Minimum optical phonon frequency, maximum zone-centre phonon frequency without LO shift and formation energy in crystals that contain gallium

Calculated with r2SCAN+D3(BJ)-ATM in the unnamed code: minimum optical phonon frequency, maximum zone-centre phonon frequency without LO shift and formation energy of 9 crystals that contain gallium.

| crystal | min. optical phonon at Γ (cm⁻¹) | max. phonon at Γ, no LO shift (cm⁻¹) | formation energy (eV/atom) |
|---|---|---|---|
| GaInSe2 (R3m) | 48.69 | 269.1 | -0.6454 |
| Ga3InTe2Se2 (P3m1) | 16.47 | 289.2 | -0.4943 |
| Ga3InTeSe3 (P3m1) | 16.51 | 296.5 | -0.5821 |
| GaInS2 (R3m) | 59.40 | 329.5 | -0.7571 |
| GaInS2 (P-6m2) | 20.29 | 339.1 | -0.7665 |
| AlGa2As2P (P3m1) | 63.89 | 436.8 | -0.5191 |
| AlGaCu2S4 (I-42m) | 92.62 | 453.5 | -0.8846 |
| CaGaAsO (P6_3mc) | 59.57 | 646.5 | -1.8238 |
| AlGaAu2O4 (R-3m) | 54.70 | 741.3 | -1.7202 |

The formation energy ranges from -1.8238 eV/atom for CaGaAsO to -0.4943 eV/atom for Ga3InTe2Se2. The table shows a tendency: a higher formation energy goes mostly with a lower maximum zone-centre phonon frequency without LO shift.

AlGa2As2P and GaInSe2 go against this. AlGa2As2P has the higher formation energy (-0.5191 eV/atom against -0.6454 eV/atom), yet its maximum zone-centre phonon frequency without LO shift is higher: 436.8 cm⁻¹ against 269.1 cm⁻¹. Split the table into the 5 crystals that contain indium and the rest. The mean formation energy is -0.6491 eV/atom in the first group and -1.2369 eV/atom in the second.